# Band gaps for a set of crystals that contain scandium

For 16 crystals that contain scandium, the band gaps were calculated with PBEsol using Quantum ESPRESSO and are given below. The column of mean atomic mass is taken from the formulae and does not depend on the calculations.

| crystal | structure | mean atomic mass (u) | band gap (eV) |
|---|---|---|---|
| La2ScInO6 | P2_1/c | 53.4 | 4.20 |
| ScTaO4 | C2/c | 48.3 | 3.72 |
| ScTaNbAlO8 | P2 | 39.5 | 3.32 |
| Sc2InN3 | I-4m2 | 41.1 | 1.88 |
| SrSc2HfO6 | P4/mmm | 45.2 | 1.72 |
| Sc3B5N8 | Cm | 18.8 | 1.71 |
| Sc2GaN3 | P6_3/mmc | 33.6 | 1.49 |
| Y2Sc4AlGaN8 | Fmmm | 35.4 | 0.38 |
| Y2Sc2InN5 | I4/mmm | 45.3 | 0.19 |
| La2Sc4GaInN8 | Cmmm | 47.1 | 0.00 |
| ScNbGa2Sb2 | Amm2 | 86.8 | 0.00 |
| ScTaSbP | P-6m2 | 94.7 | 0.00 |
| YSc4N5 | I4/mmm | 33.9 | 0.00 |
| Y2Sc2AlInSb6 | P2/m | 95.0 | 0.00 |
| ScAl2 | cubic Laves | 33.0 | 0.00 |
| ScBAs2 | Amm2 | 51.4 | 0.00 |

Within this set, the band gap gives no clear indication of the mean atomic mass.